### Calculated mean nearest-neighbour distance, net spin moment per atom and formation energy for crystals that contain lead

The table below lists the mean nearest-neighbour distance, net spin moment per atom and formation energy of 7 crystals that contain lead, calculated with PBEsol in GPAW. The mean atomic mass was not a result of the calculations. It followed from the chemical formula.

| crystal | structure | mean nearest-neighbour distance (Å) | net moment per atom (μB) | formation energy (eV/atom) | mean atomic mass (u) |
|---|---|---|---|---|---|
| NbMnSi2Pb2 | C2/m | 2.6977 | 0.5 | 0.24 | 103.07 |
| Ir2Pb2O5 | P4/mmm | 2.1400 | 0.2 | −0.59 | 97.65 |
| BaFePbBiO6 | F-43m | 2.1190 | 0.3 | −1.49 | 70.53 |
| Co3PbC | Pm-3m | 2.0842 | 0.3 | 0.19 | 79.20 |
| HfFe2PbO6 | R3 | 2.0181 | 0.0 | −1.83 | 59.34 |
| Ca2FePbO6 | I4/m | 2.0181 | 0.3 | −1.83 | 43.92 |
| Ti2MnPbO6 | R3 | 1.9652 | 0.5 | −2.31 | 45.39 |

A larger mean nearest-neighbour distance mostly went together with a higher mean atomic mass. BaFePbBiO6 and Co3PbC went against this trend. BaFePbBiO6 had the larger mean nearest-neighbour distance of the two (2.1190 Å against 2.0842 Å), yet its mean atomic mass was lower: 70.53 u against 79.20 u.